Using Quantum ESPRESSO 7.5 with PBE, the minimum direct gap, electron affinity and ionisation energy were calculated for 11 films with (10-10) faces that contain oxygen, and the results are collected in the table below.

| crystal | crystal structure | film | minimum direct gap (eV) | electron affinity (eV) | ionisation energy (eV) |
|---|---|---|---|---|---|
| K2Si2Pb2O7(10-10) | P-3 | 5.0 Å | 3.3 | 1.5 | 4.74 |
| Zn3CdO4(10-10) | – | 11 Å, Cd at the surface | 0.5 | 4.6 | 5.06 |
| MgZn3O4(10-10) | – | 11 Å, Mg at the surface | 1.3 | 3.9 | 5.11 |
| ScInO3(10-10) | P6_3/mmc | 12.0 Å | 1.7 | 4.0 | 5.43 |
| Zn4S3O(10-10) | – | 13 Å, O at the surface | 1.6 | 4.0 | 5.60 |
| NaInO2(10-10) | R-3m | 5.7 Å | 0.7 | 5.0 | 5.75 |
| V2Tl4O7(10-10) | P-3m1 | 15.8 Å | 2.7 | 3.0 | 5.76 |
| ZnO(10-10) | wurtzite | 11.4 Å | 0.9 | 4.9 | 5.84 |
| Li3Al2GaO6(10-10) | P31m | 13.9 Å | 1.8 | 4.0 | 5.85 |
| MgZn3CdHgO6(10-10) | – | 10 Å, Hg at the surface | 1.2 | 4.8 | 6.03 |
| SiO2(10-10) | R32 | 4.6 Å | 3.7 | 3.4 | 7.08 |

In most cases, a crystal with a larger electron affinity has a smaller minimum direct gap. An exception is ScInO3(10-10): its electron affinity is larger than that of MgZn3O4(10-10) (4.0 eV against 3.9 eV), yet its minimum direct gap is larger (1.7 eV against 1.3 eV). Another case that does not fit is the comparison of ZnO(10-10) with Zn3CdO4(10-10). Here ZnO(10-10) reaches a larger electron affinity of 4.9 eV, compared with 4.6 eV for Zn3CdO4(10-10), and yet its minimum direct gap of 0.9 eV is larger than the 0.5 eV of Zn3CdO4(10-10). If the table is split, the 5 crystals that contain zinc give a mean electron affinity of 4.4 eV, and the remaining crystals give 3.5 eV.